The table lists the density and volume per atom of 6 crystals that contain indium, calculated with PBE0 in VASP 6.6.1.

| crystal | density (g/cm³) | volume per atom (Å³) |
|---|---|---|
| InPd (CsCl type) | 10.49 | 17.51 |
| InPd (rock salt) | 9.26 | 19.83 |
| AlIn (P6/mmm) | 5.23 | 22.51 |
| InSb3 (Fm-3m) | 7.92 | 25.16 |
| InSb3 (Cu3Au type) | 7.42 | 26.85 |
| InAs (zinc blende) | 5.55 | 28.37 |

The volume per atom is largest for InAs, at 28.37 Å³, and smallest for InPd (CsCl type), at 17.51 Å³. Most crystals with a larger volume per atom show a lower density. One exception is InSb3 (Cu3Au type) against AlIn: InSb3 (Cu3Au type) has the larger volume per atom (26.85 Å³ against 22.51 Å³), yet its density is higher (7.42 g/cm³ against 5.23 g/cm³). InSb3 (Cu3Au type) is denser than AlIn because its atoms are heavier on average (120 u against 71 u). Density is mean atomic mass over volume per atom, and the mass ratio exceeds the volume ratio.